**Table of formation energy, density and lattice parameter a: crystals of space group P3m1 that contain germanium**

Below are the formation energy, density and lattice parameter a for 9 crystals of space group P3m1 that contain germanium. All values are my own calculations, done with MS2 in VASP.

```
crystal   formation energy (eV/atom)  density (g/cm³)  a (Å)
MgGeN2                        -0.442              4.3  3.220
Si3Ge5                         0.039              4.3  3.942
SiGe                           0.044              3.9  3.922
Ge5Sn3                         0.049              5.5  4.244
SiGe5Sn2                       0.092              5.1  4.145
Ge5Sn2Pb                       0.166              6.1  4.229
Ge5Pb3                         0.269              7.0  4.344
Ge5Sn2C                        0.332              5.7  3.957
Si3Ge4C                        0.374              4.2  3.750
```

- Ge5Pb3 has the largest lattice parameter a in the table, 4.344 Å, and MgGeN2 has the smallest lattice parameter a, 3.220 Å.
- As a rule in this table, a larger lattice parameter a goes together with a higher density.
- I note SiGe against MgGeN2 as an exception: the lattice parameter a is 3.922 Å vs. 3.220 Å, so the lattice parameter a of SiGe is larger, while its density, 3.9 g/cm³, is lower than the 4.3 g/cm³ I get for MgGeN2.